## Memo on maximum gap near the Fermi level and substitution energy of indium-doped crystals

For 10 indium-doped crystals I calculated the maximum gap near the Fermi level and substitution energy with PBEsol in the unnamed plane-wave code. The results are in the table that follows.

\begin{tabular}{lrrrr}
\hline
crystal & crystal structure & defect & max. gap near the Fermi level (eV) & substitution energy (eV) \\
\hline
GaAlP2 & R3m & In-doped, cell of 28 atoms & 0.611 & 0.51 \\
Ga5As4P & Cm & In-doped, cell of 30 atoms & 0.569 & 0.41 \\
Mg3Zn2O5 & I4/mmm & In-doped, cell of 50 atoms & 1.734 & 4.54 \\
Mg2SiO4 & spinel & In-doped, cell of 56 atoms & 3.628 & 5.74 \\
MgGeP2 & I-42d & In-doped, cell of 40 atoms & 1.352 & 1.51 \\
SiGeSnN4 & Pm & In-doped, cell of 28 atoms & 1.603 & 1.51 \\
CaSc2O4 & Cmcm & In-doped, cell of 42 atoms & 2.737 & 5.16 \\
ZrO2 & Pca2\_1 & In-doped, cell of 24 atoms & 3.839 & 7.80 \\
Si2N2O & Cmc2\_1 & In-doped, cell of 40 atoms & 4.262 & 6.11 \\
GaAs & wurtzite & In-doped, cell of 36 atoms & 0.342 & 0.38 \\
\hline
\end{tabular}

I see a tendency for the substitution energy to follow the maximum gap near the Fermi level: where the maximum gap near the Fermi level is larger, the substitution energy is mostly higher too. Not every crystal fits. Compared with In-doped ZrO2, In-doped Si2N2O has a larger maximum gap near the Fermi level (4.262 eV versus 3.839 eV) but a lower substitution energy (6.11 eV versus 7.80 eV).

Crystals that contain oxygen (5 of them) average 5.87 eV in substitution energy, while the remaining ones average 0.86 eV. In-doped ZrO2 has the highest substitution energy in the table, at 7.80 eV, and In-doped GaAs the lowest substitution energy, at 0.38 eV.

Defect energies are given for neutral defects, with atoms exchanged with the pure elements.